Formation energy, transverse speed of sound, estimated Vickers hardness and Poisson's ratio of crystals of space group Pmm2 that contain phosphorus

The table lists formation energy, transverse speed of sound, estimated Vickers hardness and Poisson's ratio for 11 crystals of space group Pmm2 that contain phosphorus, calculated with PBEsol in VASP.

```
crystal     formation energy (eV/atom)  transverse speed of sound (km/s)  estimated Vickers hardness (GPa)  Poisson's ratio
In4As3P                        −0.1918                              2.24                              4.08           0.2983
Al2In2Sb3P                     −0.1336                              2.35                              4.01           0.2862
AlIn5As5P                      −0.2295                              2.35                              4.34           0.2901
Ga4Sb3P                        −0.1562                              2.53                              5.17           0.2503
AlIn5As2P4                     −0.2454                              2.61                              4.90           0.2882
AlIn5P6                        −0.2579                              2.78                              5.18           0.2887
InBAsP                          0.1366                              2.87                              6.37           0.2973
Al2SbP                         −0.2852                              3.19                              5.40           0.2720
Ga5InP6                        −0.3583                              3.36                              7.35           0.2512
B3AsP2                         −0.2880                              6.25                             22.66           0.1420
BPC2                            0.1860                              8.87                             39.47           0.1246
```

Sorting by transverse speed of sound gives no recognisable pattern in formation energy.